Sheets that contain sulfur: ionisation energy, electron affinity and minimum direct gap

This table holds ionisation energy, electron affinity and minimum direct gap for 12 sheets that contain sulfur, all calculated in VASP at the HSE03 level. Before this step, each structure was relaxed with PBEsol.

```
crystal,ionisation energy (eV),electron affinity (eV),minimum direct gap (eV)
PtSeS,6.4,4.37,2.262
GeSnSb4S8,5.7,4.93,0.941
ZrPtSe2S2,5.8,4.82,1.419
HfPtSe2S2,5.9,4.82,1.497
ZrHf3Se7S,5.9,4.97,0.995
Hf3SnSe7S,6.1,5.42,1.341
WS2,6.0,3.68,2.289
MoS2,6.2,4.06,2.139
HfSeS,6.1,4.89,2.229
CoPS4,6.4,4.46,2.195
ZrSeS,6.2,5.07,1.857
Hf2Se3S,6.0,4.96,1.120
```

Of all entries, Hf3SnSe7S shows the largest electron affinity (5.42 eV) and WS2 the smallest (3.68 eV). Crystals with a larger minimum direct gap mostly have a smaller electron affinity. Compare Hf3SnSe7S and GeSnSb4S8: minimum direct gap is 1.341 eV and 0.941 eV, electron affinity is 5.42 eV and 4.93 eV. So Hf3SnSe7S has the larger minimum direct gap but the larger electron affinity. Averaged over the 8 crystals that contain selenium, electron affinity is 4.92 eV. Over the remaining crystals it is 4.28 eV.